Below are the formation energy and elastic constant C12 of 13 crystals that contain ruthenium, all calculated with MACE-MPA-0 using MACE 0.3.16.

```
crystal             formation energy (eV/atom)  C12 (GPa)
PtRuW6 (P4/mmm)                          0.119     251.16
RuMoN2 (R-3m)                            0.266     238.93
NbCoRu2 (P4/mmm)                        −0.106     198.14
Co2NiRu (R3m)                            0.141     163.90
Al2NiCuRu2 (P4mm)                       −0.336     148.86
CoPdRu2Si8 (P4mm)                       −0.329     144.09
Ru2P3 (P6_3/mmc)                        −0.173     142.02
VIrRuGe (P4mm)                          −0.262     141.73
Co2PdRu2Si10 (R3m)                      −0.337     134.83
Sr2YRuO6 (R-3)                          −2.579     126.64
CaRu2O6 (P-31m)                         −1.567      83.46
BaCuRuAs2 (I-4m2)                       −0.497      33.24
Na4RuO4 (I4/m)                          −1.388      22.72
```

The formation energy and the elastic constant C12 tend to move together in this set: crystals with a higher formation energy usually have a higher elastic constant C12. Against this trend, Ru2P3 has an elastic constant C12 of 142.02 GPa, which is lower than the 148.86 GPa of Al2NiCuRu2, although its formation energy of −0.173 eV/atom is higher than the −0.336 eV/atom of Al2NiCuRu2.

I found a further exception in BaCuRuAs2 and Sr2YRuO6. The formation energy of BaCuRuAs2 is higher (−0.497 eV/atom versus −2.579 eV/atom for Sr2YRuO6), but its elastic constant C12 is lower than that of Sr2YRuO6 (33.24 GPa versus 126.64 GPa). At the top of the elastic constant C12 range is PtRuW6 with 251.16 GPa, and at the bottom is Na4RuO4 with 22.72 GPa. For the crystals that contain oxygen, 3 in all, the mean elastic constant C12 comes to 77.61 GPa, against 159.69 GPa for the remaining ones.